For 21 crystals of space group P4/mmm we tabulate the density and volume per atom. These are computed results, obtained with PBE using VASP. The column of mean atomic masses needs no calculation, since it comes straight from the formula. As a rule, PBE yields slightly larger volumes than measurement, and correspondingly slightly lower densities.

```
crystal   mean atomic mass (u)  density (g/cm³)  volume per atom (Å³)
TiPt5                   170.54             17.2                  16.4
HgTe                    164.09              9.7                  28.2
Bi2Se3                  130.97              5.8                  37.2
W3SiGe                  130.45             12.7                  17.0
I                       126.90              3.9                  53.8
Al4NiPt3                 93.98             11.1                  14.1
BeAu2S2                  93.41              6.2                  25.1
KCdRu                    84.19              4.6                  30.1
Sn4SeS3                  81.25              5.2                  25.7
InBSe2                   70.89              5.7                  20.5
ZrWS4                    67.22              5.9                  18.9
PdB                      58.62              9.1                  10.7
Fe3PbO4                  54.84              8.0                  11.3
Ca3Zr2N                  52.78              2.8                  31.5
ZrS2                     51.78              3.2                  26.8
Si5Te                    44.67              4.1                  18.1
Al3RuN                   39.20              5.4                  12.1
TiC                      29.94              5.0                   9.9
Si2GeC3                  27.47              3.9                  11.6
Be3S5                    23.42              2.6                  15.0
MgC                      18.16              2.8                  11.0
```

- For the density, the extremes are TiPt5 (17.2 g/cm³) and Be3S5 (2.6 g/cm³), the former being the highest and the latter the lowest.
- There is a tendency, rather than a strict rule, for a higher mean atomic mass to accompany a higher density.
- One case running against this is I, whose mean atomic mass (126.90 u) exceeds that of Fe3PbO4 (54.84 u) while its density (3.9 g/cm³) is lower than that of Fe3PbO4 (8.0 g/cm³).
- Why is I less dense than Fe3PbO4 when its atoms are heavier? Because each atom occupies more space, 53.8 Å³ against 11.3 Å³. As density is mean atomic mass over volume per atom, that settles it.
- Although Bi2Se3 and W3SiGe are almost matched in mean atomic mass (130.97 u versus 130.45 u), they are well apart in density (5.8 g/cm³ versus 12.7 g/cm³).